Results for crystals of space group Cm, effective hole mass and volume per atom

Below you'll find effective hole mass and volume per atom of 12 crystals of space group Cm, as calculated with r2SCAN+D3(BJ) in VASP 6.6.1.

| crystal | hole mass (mₑ) | volume per atom (Å³) |
|---|---|---|
| GaAlN2 | 0.634 | 10.81 |
| WMo3S8 | 0.700 | 17.85 |
| W2MoSe2S4 | 0.739 | 18.80 |
| PtSn3Se2S6 | 0.600 | 22.68 |
| Al8Se5S3 | 0.596 | 23.72 |
| Ga4Se3S | 0.362 | 23.79 |
| ZrHf2Se5S | 0.603 | 24.81 |
| Ga3InTe2SeS | 0.366 | 28.06 |
| Al3Tl3TeSe5 | 0.297 | 28.78 |
| Bi4Te3SeS2 | 0.215 | 30.93 |
| Sc4Bi2Te8Se | 0.460 | 31.17 |
| GaIn5Te3Se3 | 0.213 | 31.96 |

Of all entries, W2MoSe2S4 shows the largest effective hole mass, 0.739 mₑ, and GaIn5Te3Se3 the smallest, 0.213 mₑ. Mostly, the crystals with a larger effective hole mass show a smaller volume per atom. An exception shows up with W2MoSe2S4, whose effective hole mass of 0.739 mₑ is larger than that of GaAlN2 (0.634 mₑ). Its volume per atom, 18.80 Å³, is nonetheless larger than the 10.81 Å³ of GaAlN2. The 5 crystals that contain tellurium have a mean effective hole mass of 0.310 mₑ, the others one of 0.605 mₑ.